For 11 crystals that contain chlorine, the table gives band gap, volume per atom and formation energy. The values come from PBE+D3 calculations run in SIESTA 5.4.2.

\begin{tabular}{lrrrr}
\hline
crystal & structure & band gap (eV) & volume per atom (Å³) & formation energy (eV/atom) \\
\hline
Ag2BrCl & P4/nmm & 0.9 & 22.65 & -0.5621 \\
NaAgBrCl & R3m & 2.5 & 23.78 & -1.2423 \\
Cs2CdSnBr5Cl & Amm2 & 0.7 & 35.63 & -1.7591 \\
Ca2AsCl & P3m1 & 2.0 & 29.76 & -1.7878 \\
KNaLi2I2Cl2 & R3m & 3.5 & 27.12 & -1.7985 \\
KLiICl & R3m & 3.7 & 29.60 & -1.8435 \\
CaCdCl4 & C2/m & 3.7 & 26.27 & -1.9562 \\
MgCl2 & CdI2 type & 5.5 & 22.68 & -2.0388 \\
LiCl & rock salt & 6.5 & 16.66 & -2.0830 \\
Rb4ClF3 & Pm-3m & 5.0 & 27.61 & -2.6883 \\
LaClO & P4/nmm & 4.0 & 19.52 & -3.3068 \\
\hline
\end{tabular}

The band gap is largest for LiCl and smallest for Cs2CdSnBr5Cl, at 6.5 eV and 0.7 eV respectively. On the whole, formation energy runs against band gap: where the band gap is larger, the formation energy tends to be lower. Compare MgCl2 with LaClO. MgCl2 has the larger band gap, 5.5 eV against 4.0 eV, and still its formation energy of −2.0388 eV/atom is higher than the −3.3068 eV/atom of LaClO. The 3 crystals that contain bromine have a mean band gap of 1.4 eV, the others one of 4.2 eV.